The density of states near the Fermi level and work function of 6 films that contain aluminium are listed below. They were computed with VASP 6.6.1, using optB86b-vdW. Before these calculations, the structures were relaxed with PBE.

| crystal | crystal structure | film | DOS within 0.2 eV of the Fermi level (states/eV per atom) | work function (eV) |
|---|---|---|---|---|
| Ba5LaAl4Si4(010) | – | 10 Å, La at the surface | 0.734 | 3.2 |
| Al2WMoSi2(100) | – | 8 Å, Al at the surface | 0.762 | 3.5 |
| ScAlAs2(11-20) | R-3m | 5.7 Å | 0.499 | 4.3 |
| Al5GaCo(001) | – | 13 Å, Ga at the surface | 0.448 | 4.3 |
| AlIr3Si2(100) | – | 8 Å, Al at the surface | 0.600 | 4.7 |
| AlRh(110) | CsCl type | 12.7 Å | 0.325 | 5.1 |

The table shows an inverse link. A larger work function mostly comes with a lower density of states near the Fermi level. The tendency fails for AlIr3Si2(100) and Al5GaCo(001). Of the two, AlIr3Si2(100) has the larger work function, with 4.7 eV against 4.3 eV. But the density of states near the Fermi level of AlIr3Si2(100) is higher: 0.600 states/eV per atom against 0.448 states/eV per atom. Of all crystals in the table, Al2WMoSi2(100) has the highest density of states near the Fermi level, at 0.762 states/eV per atom. The lowest density of states near the Fermi level belongs to AlRh(110), at 0.325 states/eV per atom.